This table gives the volume per atom, band gap and density of 10 crystals with the antifluorite structure. The values come from r2SCAN calculations run in VASP 6.6.1.

```
crystal,volume per atom (Å³),band gap (eV),density (g/cm³)
Li2Se,17.81,3.5,2.9
K2S,33.96,2.8,1.8
Ca2Si,30.58,0.8,2.0
Mg2Si,21.11,0.5,2.0
Cu2Te,19.09,0.3,7.4
In2Sb,33.51,0.0,5.8
Al2Pt,17.12,0.0,8.1
Tl2I,45.56,0.0,6.5
Al2Au,18.04,0.0,7.7
Al2Cu,15.71,0.0,4.1
```

Crystals with a higher density mostly have a smaller band gap. This is a tendency, and exceptions occur. Cu2Te and Al2Cu go against this tendency. Cu2Te has the higher density of the two (7.4 g/cm³ against 4.1 g/cm³). Yet its band gap is larger (0.3 eV against 0.0 eV). The mean band gap is 0.0 eV for the 3 crystals that contain aluminium. It is 1.1 eV for the remaining crystals.